The following table collects the calculated distance to the site's neighbours and density of states near the Fermi level of 18 niobium-doped crystals. The calculations were carried out in VASP at the PBEsol level.

| crystal | crystal structure | defect | mean distance to neighbours (Å) | DOS within 0.4 eV of the Fermi level (states/eV per atom) |
|---|---|---|---|---|
| ScTiH4 | R-3m | Nb-doped, cell of 24 atoms | 1.951 | 0.3 |
| ReMoO6 | P4mm | Nb-doped, cell of 32 atoms | 1.964 | 0.2 |
| Hf2Mo2C3 | R3m | Nb-doped, cell of 28 atoms | 2.163 | 0.4 |
| TaWMoN3 | R3 | Nb-doped, cell of 24 atoms | 2.193 | 0.4 |
| MoC | WC type | Nb-doped, cell of 36 atoms | 2.219 | 0.3 |
| Hf2TiCN2 | P-3m1 | Nb-doped, cell of 24 atoms | 2.235 | 0.3 |
| HfTiSi2 | R-3m | Nb-doped, cell of 32 atoms | 2.556 | 0.3 |
| TaSi2 | P6_422 | Nb-doped, cell of 27 atoms | 2.688 | 0.3 |
| ZrTiSi4 | F222 | Nb-doped, cell of 36 atoms | 2.699 | 0.3 |
| VZn3 | Cu3Au type | Nb-doped, cell of 32 atoms | 2.714 | 0.5 |
| W | bcc | Nb-doped, cell of 32 atoms | 2.748 | 0.5 |
| Ti3TaSi4 | Pmmm | Nb-doped, cell of 32 atoms | 2.762 | 0.6 |
| ZrZnNi4 | F-43m | Nb-doped, cell of 24 atoms | 2.765 | 0.7 |
| TaFe2 | cubic Laves | Nb-doped, cell of 24 atoms | 2.813 | 1.3 |
| TiAl3 | I4/mmm | Nb-doped, cell of 36 atoms | 2.821 | 0.4 |
| TiAl2 | I4_1/amd | Nb-doped, cell of 24 atoms | 2.826 | 0.5 |
| Ta3WMo3 | R3m | Nb-doped, −2.25% biaxial strain in the (0001) plane, cell of 28 atoms | 2.927 | 0.5 |
| YTaW4 | F-43m | Nb-doped, cell of 24 atoms | 3.182 | 0.5 |

With respect to the distance to the site's neighbours, the extremes are Nb-doped YTaW4 at 3.182 Å and Nb-doped ScTiH4 at 1.951 Å. Crystals with a larger distance to the site's neighbours tend to have a higher density of states near the Fermi level as well.

A counterexample is provided by Nb-doped TaSi2 and Nb-doped Hf2Mo2C3. The distance to the site's neighbours is 2.688 Å for Nb-doped TaSi2 and 2.163 Å for Nb-doped Hf2Mo2C3, so that of Nb-doped TaSi2 is larger. The density of states near the Fermi level is 0.3 states/eV per atom for Nb-doped TaSi2 and 0.4 states/eV per atom for Nb-doped Hf2Mo2C3, so that of Nb-doped TaSi2 is lower. With almost equal distance to the site's neighbours, at 2.813 Å for Nb-doped TaFe2 and 2.821 Å for Nb-doped TiAl3, the two crystals differ distinctly in density of states near the Fermi level, at 1.3 states/eV per atom and 0.4 states/eV per atom respectively.